### Crystals with the Heusler structure: calculated mean nearest-neighbour distance, Fermi velocity and minimum optical phonon frequency

We calculated the mean nearest-neighbour distance, Fermi velocity and minimum optical phonon frequency of 12 crystals with the Heusler structure with PBE in CP2K. The results are collected in the table below. Unlike the other columns, the mean atomic mass is fixed by the formula and needs no calculation.

```
crystal	mean nearest-neighbour distance (Å)	mean atomic mass (u)	mean Fermi velocity (×10⁵ m/s)	min. optical phonon at Γ (cm⁻¹)
LiAg2Sn	2.9107	85.35	11.782	79.2
LiInAg2	2.8784	84.38	12.303	84.7
LiCdAg2	2.8637	83.77	11.614	84.0
LiCd2Ru	2.8196	83.21	4.432	128.7
Hf2NiRu	2.7856	129.19	3.895	116.6
LiGa2Pt	2.6818	85.37	10.706	125.8
LiGa2Ir	2.6436	84.65	7.616	135.6
LiGa2Ru	2.6364	61.86	7.047	155.8
LiZn2Ir	2.6204	82.48	8.779	153.9
TiAlNi2	2.5544	48.06	3.015	116.0
AlFe2W	2.5306	80.63	1.861	182.6
Al2CoCu	2.5261	44.11	5.393	156.5
```

Among these crystals, the Fermi velocity ranges from 1.861 ×10⁵ m/s for AlFe2W to 12.303 ×10⁵ m/s for LiInAg2. In general, the Fermi velocity is higher where the mean nearest-neighbour distance is larger, although there are exceptions. The tendency does not hold for LiCd2Ru and LiZn2Ir. For LiCd2Ru, the mean nearest-neighbour distance is 2.8196 Å and the Fermi velocity is 4.432 ×10⁵ m/s. For LiZn2Ir, they are 2.6204 Å and 8.779 ×10⁵ m/s. So LiCd2Ru has the larger mean nearest-neighbour distance but the lower Fermi velocity. A further exception is Hf2NiRu compared with LiGa2Ru. The mean nearest-neighbour distance of Hf2NiRu is larger (2.7856 Å versus 2.6364 Å), while its Fermi velocity is lower (3.895 ×10⁵ m/s versus 7.047 ×10⁵ m/s). If we take the 3 crystals that contain silver, their average Fermi velocity is 11.900 ×10⁵ m/s. The remaining crystals average 5.860 ×10⁵ m/s.